Calculated values of maximum atomic spin moments follow for 6 crystals that contain manganese. Method: HSE06. Program: VASP. Before these calculations, the structures were relaxed with r2SCAN+rVV10. The calculations do not give the mean atomic mass. The formula fixes it.

| crystal | max. spin moment of an atom (μB) | mean atomic mass (u) |
|---|---|---|
| MnSb2F12 (P-1) | 4.648 | 35 |
| MnPS3 (C2/m) | 4.499 | 36 |
| MnCl3 (R-3) | 4.071 | 40 |
| Mn2P2Se3S3 (R3) | 4.463 | 50 |
| MnTeS (P-6m2) | 4.044 | 72 |
| MnTe2 (P6_3mc) | 3.983 | 103 |

- MnSb2F12 has the largest maximum atomic spin moment in the table, at 4.648 μB. MnTe2 has the smallest, at 3.983 μB.
- In most cases, a larger maximum atomic spin moment goes with a lower mean atomic mass.
- An exception: Mn2P2Se3S3 has a larger maximum atomic spin moment than MnCl3 (4.463 μB, 4.071 μB), but a higher mean atomic mass (50 u, 40 u).